UPET 0.3.1 was used with PET-MAD-S 1.6+D3(BJ) to calculate bulk modulus and shear modulus. The calculations cover 10 crystals that contain zirconium. The table below gives the results.

| crystal | structure | bulk modulus (GPa) | shear modulus (GPa) |
|---|---|---|---|
| Ba2ZrSnO6 | P4/mmm | 156.47 | 103.67 |
| SrZrO3 | cubic perovskite | 161.57 | 95.78 |
| Na2ZrMoO6 | R3 | 124.80 | 57.85 |
| NaLiZrMoO6 | R3 | 94.57 | 50.88 |
| Zr4Hf3SnS16 | C2/m | 36.51 | 23.35 |
| ZrSeS | P2/m | 34.76 | 23.17 |
| ZrHf3Se3S5 | Pm | 35.09 | 23.08 |
| ZrSn3Se3S5 | P1 | 35.91 | 20.11 |
| ZrSn3Se2S6 | C2/m | 36.09 | 19.19 |
| ZrHfCl8 | P2 | 12.35 | 7.92 |

For Ba2ZrSnO6, the shear modulus is 103.67 GPa. No other crystal in the table reaches this value. At the other end, ZrHfCl8 has the lowest shear modulus, 7.92 GPa. Crystals with a higher shear modulus mostly have a higher bulk modulus as well. The tendency does not hold for every pair. For ZrSeS, the shear modulus is higher than for ZrSn3Se2S6 (23.17 GPa and 19.19 GPa), but the bulk modulus is lower (34.76 GPa and 36.09 GPa). The 4 crystals that contain oxygen have a mean shear modulus of 77.05 GPa. The other crystals have a mean shear modulus of 19.47 GPa.